## Computed minimum direct gap and ionisation energy of films with (11-20) faces that contain oxygen

The table below lists 7 films with (11-20) faces that contain oxygen together with their minimum direct gap and ionisation energy, all of which were calculated with revPBE in SIESTA. It should be kept in mind that the geometries come from a prior relaxation with PBE.

<table>
<tr><th>crystal</th><th>crystal structure</th><th>film</th><th>minimum direct gap (eV)</th><th>ionisation energy (eV)</th></tr>
<tr><td>Li2TaNbO6(11-20)</td><td>R-3</td><td>7.8 Å</td><td>2.683</td><td>6.617</td></tr>
<tr><td>Li2WGeO6(11-20)</td><td>R-3</td><td>10.1 Å</td><td>2.132</td><td>6.368</td></tr>
<tr><td>LiTaO3(11-20)</td><td>R3c</td><td>5.2 Å</td><td>3.904</td><td>6.021</td></tr>
<tr><td>LiAlO2(11-20)</td><td>R-3m</td><td>7.1 Å</td><td>3.387</td><td>5.540</td></tr>
<tr><td>ScAlMgO4(11-20)</td><td>R3m</td><td>8.2 Å</td><td>3.836</td><td>5.386</td></tr>
<tr><td>LaLuO3(11-20)</td><td>P3m1</td><td>3.8 Å</td><td>3.481</td><td>4.132</td></tr>
<tr><td>NaNbO2(11-20)</td><td>P6_3/mmc</td><td>7.4 Å</td><td>0.152</td><td>1.945</td></tr>
</table>

Li2TaNbO6(11-20) stands out with an ionisation energy of 6.617 eV, the highest in the table, while the ionisation energy of NaNbO2(11-20), at 1.945 eV, is the lowest. For this set of crystals, the ionisation energy and the minimum direct gap vary largely independently of one another. If we separate out the 4 crystals that contain lithium, their mean ionisation energy is 6.136 eV, while the others average 3.821 eV.